**Calculated band gaps of crystals of space group Cm**

The table below lists the band gaps of 12 crystals of space group Cm, as they were calculated with r2SCAN+D3(BJ) in the unnamed code. All structures used here had first been relaxed with PBE+D3(BJ). The column with the mean atomic mass did not come from the calculations but from the formulas.

```
crystal     mean atomic mass (u)  band gap (eV)
Nb4Te3S5                   76.23          0.000
Nb2W2Te3S5                 91.38          0.000
Nb3WTe3S5                  83.80          0.000
InBi2SbTe6                142.01          0.174
GaIn3Se4                   91.26          0.728
In6TeSe2S3                 89.22          0.783
W4Te3S5                   106.54          0.783
MoSeS                      68.99          0.791
WSeS                       98.29          0.997
WTeS                      114.50          0.997
W2Se3S                    106.11          1.018
VBrCl                      55.43          2.251
```

The band gap and the mean atomic mass did not show any clear connection here. With a band gap of 0.783 eV for W4Te3S5 and 0.791 eV for MoSeS, the two were almost equal in this respect, yet their mean atomic mass differed clearly, at 106.54 u against 68.99 u. Crystals that contain niobium, of which there were 3, had a mean band gap of 0.000 eV, compared with 0.947 eV for all others.